### Work function and density of states near the Fermi level, films with (001) faces that contain ruthenium

Calculated with PBE in CP2K 2026.2: work function and density of states near the Fermi level for 7 films with (001) faces that contain ruthenium.

| crystal | crystal structure | film | work function (eV) | DOS within 0.2 eV of the Fermi level (states/eV per atom) |
|---|---|---|---|---|
| Ru(001) | – | 10 Å, Ru at the surface | 4.9 | 1.53 |
| Cu2Ru3(001) | – | 10 Å, Cu at the surface | 4.4 | 1.35 |
| Ru3Mo2(001) | – | 10 Å, Mo at the surface | 4.8 | 1.21 |
| CuRu(001) | – | 7 Å, Ru at the surface | 5.4 | 1.12 |
| RuW2Mo4(001) | – | 10 Å, Ru at the surface | 4.3 | 0.91 |
| Ru2W4Mo3(001) | – | 14 Å, Ru at the surface | 4.2 | 0.78 |
| RhRuO4(001) | P2_1/c | 10.3 Å | 5.5 | 0.49 |

Sorting by density of states near the Fermi level gives no clear trend in work function. Crystals that contain molybdenum (3 of them) average 4.4 eV in work function. The others average 5.1 eV. RhRuO4(001) has the largest work function at 5.5 eV. Ru2W4Mo3(001) has the smallest work function at 4.2 eV.